# Calculated maximum atomic spin moment and gap between filled and empty levels of point defects in crystals that contain zinc

This table gives calculated values of the maximum atomic spin moment and gap between filled and empty levels for 7 point defects in crystals that contain zinc. The calculations were carried out with AM05 in SIESTA. The crystal structures were relaxed beforehand with a different method, PBE.

```
crystal    crystal structure                                      defect  max. spin moment of an atom (μB)  gap between filled and empty levels (eV)
MnZnS2                    Cm         Zn-on-Mn antisite, cell of 32 atoms                               4.4                                     1.171
ZnAl6SiN8                 Pm  Al vacancy (site 1 of 4), cell of 31 atoms                               0.8                                     0.056
Zn3BeO4                   Cm                                    8.33% Cu                               0.5                                     0.000
ZnO                rock salt                Zn vacancy, cell of 31 atoms                               0.1                                     0.000
ZnSiO3                  C2/m                Zn vacancy, cell of 29 atoms                               0.3                                     0.000
MgZnCdO3                P3m1                Zn vacancy, cell of 23 atoms                               0.4                                     0.036
MgZnCl4                    –                             16.7% Cu, sheet                               0.5                                     0.072
```

As a rule, though not without exceptions, the crystals whose maximum atomic spin moment is larger are also those whose gap between filled and empty levels is larger. Not every pair follows this rule. With 0.5 μB against 0.4 μB, Zn3BeO4 with 8.33% Cu has a larger maximum atomic spin moment than the Zn vacancy in MgZnCdO3, but its gap between filled and empty levels is smaller: 0.000 eV compared with 0.036 eV. Of the crystals listed, 4 contain oxygen. Their mean gap between filled and empty levels is 0.009 eV, while the mean for all others is 0.433 eV.